The table below lists Young's modulus, volume per atom and lattice parameter c for 11 crystals of space group P4/nmm that contain nitrogen, all calculated at the PET-OMat-S level with UPET.

```
crystal  Young's modulus (GPa)  volume per atom (Å³)   c (Å)
TaRuN                   407.01                  12.2  8.0316
RuWN                    365.51                  11.6  8.8545
NbMoN                   362.68                  12.7  7.7480
CrWN                    341.76                  10.7  7.2979
TaVN                    337.11                  11.8  7.3991
ScInN2                  269.93                  12.3  9.2268
HfNbN                   258.28                  14.2  7.8970
TaNbN                   220.54                  13.4  7.9636
LaVBN                   183.71                  14.2  8.4878
LaMgBN                  116.77                  15.9  8.4421
CaHfN2                   82.56                  15.9  8.1796
```

Among these crystals, TaRuN has the highest Young's modulus (407.01 GPa) and CaHfN2 the lowest (82.56 GPa). In general, the volume per atom is smaller where the Young's modulus is higher, with some exceptions. The trend does not hold for TaRuN and CrWN. Although TaRuN has the higher Young's modulus (407.01 GPa against 341.76 GPa), its volume per atom is larger: 12.2 Å³ against 10.7 Å³. Another exception concerns NbMoN and TaVN. With 362.68 GPa against 337.11 GPa, NbMoN has the higher Young's modulus of the two, but its volume per atom (12.7 Å³) is larger than that of TaVN (11.8 Å³).